### Crystals of space group Aem2 that contain selenium: lattice parameter c and lattice parameter b

All entries are calculated values: the lattice parameter c and lattice parameter b of 8 crystals of space group Aem2 that contain selenium, computed with PBE using VASP 6.6.1.

```
crystal	c (Å)	b (Å)
In2CuAgSe4	12.12	8.4961
Li3PSeS3	10.25	8.0221
In2CdSe4	11.82	8.4756
ZnAl2Se4	11.01	7.9452
Mg2ZnHgTe3Se	12.58	9.0073
GaInCu2Se4	11.59	8.1894
In2CdTe2Se2	12.16	8.9869
Cu2ZnSnSe4	11.53	8.1912
```

The largest lattice parameter b in the table belongs to Mg2ZnHgTe3Se (9.0073 Å), the smallest lattice parameter b to ZnAl2Se4 (7.9452 Å). A larger lattice parameter c is, for most entries, accompanied by a larger lattice parameter b. Compared with Li3PSeS3, ZnAl2Se4 combines a larger lattice parameter c (11.01 Å versus 10.25 Å) with a smaller lattice parameter b (7.9452 Å versus 8.0221 Å), contrary to the tendency stated above.